Crystals of four elements and their calculated density, formation energy and mean nearest-neighbour distance

The table lists the density, formation energy and mean nearest-neighbour distance of 9 crystals of four elements, calculated with PBEsol in VASP. The mean atomic mass follows from the formula alone and was not calculated.

| crystal | structure | density (g/cm³) | mean atomic mass (u) | formation energy (eV/atom) | mean nearest-neighbour distance (Å) |
|---|---|---|---|---|---|
| Fe5Co6CuPt2 | P4mm | 11.1 | 77.6 | −0.02 | 2.430 |
| FeCoNi4Pt6 | I4/mmm | 16.3 | 126.7 | −0.12 | 2.611 |
| AlCoCuRh | F-43m | 8.7 | 63.1 | −0.32 | 2.503 |
| AlGaIn2Se6 | P-6m2 | 5.5 | 80.0 | −0.46 | 2.567 |
| Hf3ZnGa3Co2 | P-6 | 11.2 | 103.1 | −0.56 | 2.527 |
| Zr2TiMoSi8 | P2 | 5.1 | 45.9 | −0.61 | 2.541 |
| Mg3Zn3Cd2S8 | Cmm2 | 3.6 | 46.9 | −0.98 | 2.391 |
| TaNb4VN6 | Amm2 | 9.4 | 57.3 | −1.32 | 2.150 |
| Y2ScAlO6 | I4/m | 5.2 | 34.6 | −3.45 | 1.977 |

The formation energy ranges from −3.45 eV/atom for Y2ScAlO6 to −0.02 eV/atom for Fe5Co6CuPt2. A higher mean atomic mass generally goes with a higher formation energy in this set. Comparing Hf3ZnGa3Co2 with Fe5Co6CuPt2 gives a counterexample. The mean atomic mass of Hf3ZnGa3Co2 (103.1 u) exceeds that of Fe5Co6CuPt2 (77.6 u), while the formation energy of Hf3ZnGa3Co2 (−0.56 eV/atom) is lower than that of Fe5Co6CuPt2 (−0.02 eV/atom). A mean formation energy of −0.26 eV/atom is found for the 4 crystals that contain cobalt, against −1.36 eV/atom for the rest.